Results for crystals of two elements: density, volume per atom and density of states near the Fermi level

The following table presents the density, volume per atom and density of states near the Fermi level of 16 crystals of two elements, as calculated with r2SCAN using VASP.

```
crystal               density (g/cm³)  volume per atom (Å³)  DOS within 0.2 eV of the Fermi level (states/eV per atom)
YGa6 (Pm-3m)                     4.22                 28.54                                                       0.62
Cd4Pt (Ccce)                     8.94                 23.95                                                       0.39
ScHf5 (P-62m)                   11.55                 22.46                                                       0.63
Hg2Ir (P4/mmm)                  15.16                 21.66                                                       0.46
In2Cu (antifluorite)             7.80                 20.81                                                       0.32
InAg3 (P-6m2)                    9.66                 18.85                                                       0.24
W2Si (P-31m)                    12.38                 17.70                                                       0.39
TaMo (R-3m)                     13.75                 16.72                                                       0.76
NbAl3 (Cmmm)                     4.45                 16.22                                                       0.47
Li3Cu (Cu3Au type)               2.34                 14.96                                                       0.34
Al3Cu (Cu3Au type)               4.09                 14.66                                                       0.34
TiZn3 (Cu3Au type)               6.94                 14.61                                                       0.75
PtRu4 (P-3m1)                   14.29                 13.93                                                       0.93
IrRu3 (Imm2)                    14.99                 13.72                                                       0.78
FePd (P4/mmm)                    9.83                 13.70                                                       0.62
HfBe5 (P6/mmm)                   6.12                 10.12                                                       0.21
```

The largest volume per atom in the table belongs to YGa6, with 28.54 Å³. The smallest volume per atom is that of HfBe5, with 10.12 Å³. Within this table, the density of states near the Fermi level and the volume per atom show no clear relation to each other. Although the density of states near the Fermi level of ScHf5 (0.63 states/eV per atom) is close to that of FePd (0.62 states/eV per atom), the two crystals differ markedly in volume per atom: 22.46 Å³ against 13.70 Å³.